Maximum zone-centre phonon frequency without LO shift, density of states near the Fermi level, minimum optical phonon frequency and lattice parameter a across a set of crystals of space group Pm-3m that contain nitrogen

Each row of the table is one of 11 crystals of space group Pm-3m that contain nitrogen, and the columns give the maximum zone-centre phonon frequency without LO shift, density of states near the Fermi level, minimum optical phonon frequency and lattice parameter a. These numbers were not measured but calculated, with PBE in Quantum ESPRESSO.

| crystal | max. phonon at Γ, no LO shift (cm⁻¹) | DOS within 0.2 eV of the Fermi level (states/eV per atom) | min. optical phonon at Γ (cm⁻¹) | a (Å) |
|---|---|---|---|---|
| La3YN | 209.0 | 1.120 | 82.24 | 5.23 |
| LuSc3N | 300.6 | 1.641 | 144.98 | 4.61 |
| GaCd3N | 329.4 | 0.608 | -30.38 | 4.64 |
| ZnCd3N | 343.6 | 0.469 | -38.98 | 4.63 |
| Mg4N | 390.1 | 0.376 | 200.32 | 4.42 |
| Mg3ZnN | 483.6 | 0.341 | 140.10 | 4.29 |
| NbSi3N4 | 500.4 | 0.439 | -336.68 | 4.33 |
| Ti3NbN4 | 553.5 | 0.443 | 190.06 | 4.30 |
| ZnNi3N | 575.9 | 0.668 | 143.51 | 3.76 |
| Mn3ZnN | 619.0 | 0.851 | 159.35 | 3.78 |
| Cr3GaN | 645.8 | 1.028 | 97.66 | 3.83 |

Comparing any two crystals in the table, the one with the larger lattice parameter a will usually have the lower maximum zone-centre phonon frequency without LO shift. This is a general pattern rather than a rule without exceptions. We can see an exception when we compare Cr3GaN with ZnNi3N. Cr3GaN has the larger lattice parameter a (3.83 Å against 3.76 Å), and yet its maximum zone-centre phonon frequency without LO shift of 645.8 cm⁻¹ is higher than the 575.9 cm⁻¹ of ZnNi3N. The lattice parameter a spans a range from 3.76 Å for ZnNi3N up to 5.23 Å for La3YN. These are the smallest and largest values in the table.

Let us look at the signs in the table. A frequency with a minus sign is an imaginary frequency, and its presence means that this form of the structure is not stable.